## Calculated Poisson's ratio and elastic constant C11 of crystals that contain fluorine

The following table brings together 9 crystals that contain fluorine, with Poisson's ratio and elastic constant C11 for each, as calculated with PET-OMAD-S in the program UPET.

```
crystal	Poisson's ratio	C11 (GPa)
KMgF3 (cubic perovskite)	0.2368	137.5
SnSF2 (P4/mmm)	0.2601	182.4
PbIF (P4/nmm)	0.2621	49.7
SrZnAsF (P4/nmm)	0.2675	123.5
KBrF4 (I4/mcm)	0.2930	28.5
BaSiF6 (R-3m)	0.2985	96.7
BaGeF6 (R-3m)	0.3005	91.0
YOF (R-3m)	0.3041	226.5
Ag2F (CdI2 type)	0.3842	127.6
```

Comparing the elastic constant C11 with the Poisson's ratio reveals no obvious pattern among these crystals. Of all the crystals listed, Ag2F has the highest Poisson's ratio, namely 0.3842, and KMgF3 the lowest, namely 0.2368.